**Computed density, density of states near the Fermi level and volume per atom for a set of crystals that contain phosphorus**

We report the density, density of states near the Fermi level and volume per atom of 7 crystals that contain phosphorus. Every value results from a calculation with PBE in SIESTA.

| crystal | structure | density (g/cm³) | DOS within 0.2 eV of the Fermi level (states/eV per atom) | volume per atom (Å³) |
|---|---|---|---|---|
| Hf2ZnGeP4 | I-4 | 5.40 | 0.317 | 23.80 |
| Cu3AsP2Cl2 | Fmm2 | 3.96 | 0.390 | 20.90 |
| In2PN | R3m | 5.35 | 0.125 | 21.33 |
| CaFeCoP2 | I-4m2 | 5.02 | 0.557 | 14.35 |
| VCo2MoP4 | P-6m2 | 6.17 | 0.472 | 13.07 |
| InBAsP | Pmm2 | 4.85 | 0.056 | 19.81 |
| CaFe2P2 | I4/mmm | 4.89 | 0.429 | 14.52 |

The density of states near the Fermi level and the volume per atom run in opposite directions: where the density of states near the Fermi level is higher, the volume per atom is usually smaller. Compared with InBAsP, Hf2ZnGeP4 has a higher density of states near the Fermi level (0.317 states/eV per atom against 0.056 states/eV per atom), yet a larger volume per atom (23.80 Å³ against 19.81 Å³), contrary to the trend. The density of states near the Fermi level ranges from 0.056 states/eV per atom for InBAsP to 0.557 states/eV per atom for CaFeCoP2.